### Results for crystals that contain sulfur: formation energy, volume per atom and density

Here we have 16 crystals that contain sulfur. Their formation energy, volume per atom and density were computed with PET-OMAD-S, using UPET. The mean atomic mass in the table is not a calculated result: it follows directly from the chemical formula.

```
crystal,formation energy (eV/atom),volume per atom (Å³),mean atomic mass (u),density (g/cm³)
Na2Mg2CS (Pmm2),-0.0665,20.528,23,1.869
LiAlS2 (Pmmm),-0.8904,20.787,25,1.958
TiZnCu2S4 (I-42m),-0.7694,18.339,46,4.172
GeS (rock salt),-0.2798,19.038,52,4.566
Al2Ag2SeS3 (C2),-0.7095,21.459,56,4.303
GaAgSnS4 (I-4),-0.4531,23.258,61,4.330
KLaSn2S6 (P4/mmm),-0.7718,24.657,61,4.093
CuSbS2 (Amm2),-0.1036,18.440,62,5.615
Zn5TeSeS3 (C222_1),-0.6818,21.427,63,4.880
Ga2TeS (P4/mmm),-0.2530,21.261,75,5.840
SnS (Pnma),-0.5032,23.230,75,5.389
ScBiS2 (C2/c),-1.2942,23.827,80,5.542
BeHg2SeS2 (I-4m2),-0.4030,21.977,92,6.968
Sn4Se3S (Pmmm),-0.4443,25.652,93,6.019
Pb10SeS9 (C2/m),-0.5462,26.004,122,7.789
Hg3SeS2 (Cm),-0.1886,26.448,124,7.795
```

The volume per atom and the mean atomic mass move in the same direction for most of these crystals, with a larger volume per atom generally meaning a higher mean atomic mass. The tendency does not hold for GaAgSnS4 and Ga2TeS. The volume per atom is 23.258 Å³ for GaAgSnS4 and 21.261 Å³ for Ga2TeS, while the mean atomic mass is 61 u and 75 u respectively, so the mean atomic mass of GaAgSnS4 is lower.